# Band gaps across crystals that contain antimony

This screening covered 10 crystals that contain antimony. Their band gaps were computed with HSE06@PBE in GPAW and are collected in the table. The atomic positions and cell shapes had already been relaxed with PBE, not with the method used for these calculations. The mean atomic mass is not a calculated result. It follows directly from the chemical formula.

\begin{tabular}{lrrr}
\hline
crystal & structure & band gap (eV) & mean atomic mass (u) \\
\hline
SbPO5 & C2/c & 4.3 & 33.25 \\
NbSbO4 & Pnna & 4.0 & 46.44 \\
K3BiSbCl9 & P3m1 & 3.4 & 54.79 \\
Tl3BiSbCl9 & P3m1 & 3.3 & 90.21 \\
Y4NbBi2SbO14 & C2/m & 3.3 & 55.10 \\
CdSbS2Br & C2/m & 2.3 & 75.64 \\
CsSb2S4 & P-1 & 2.2 & 72.10 \\
Al5InSb6 & Cm & 1.3 & 81.69 \\
AlInSbAs & Pmn2\_1 & 0.8 & 84.62 \\
LiSbTe2 & R3m & 0.6 & 95.97 \\
\hline
\end{tabular}

Where the mean atomic mass is higher, the band gap is usually smaller. Compare Tl3BiSbCl9 and CsSb2S4. The mean atomic mass of Tl3BiSbCl9 (90.21 u) is higher than that of CsSb2S4 (72.10 u), but the band gap of Tl3BiSbCl9 (3.3 eV) is larger than that of CsSb2S4 (2.2 eV). Calculations of this kind do not show whether all of these crystals can be made, and some of them exist only on paper.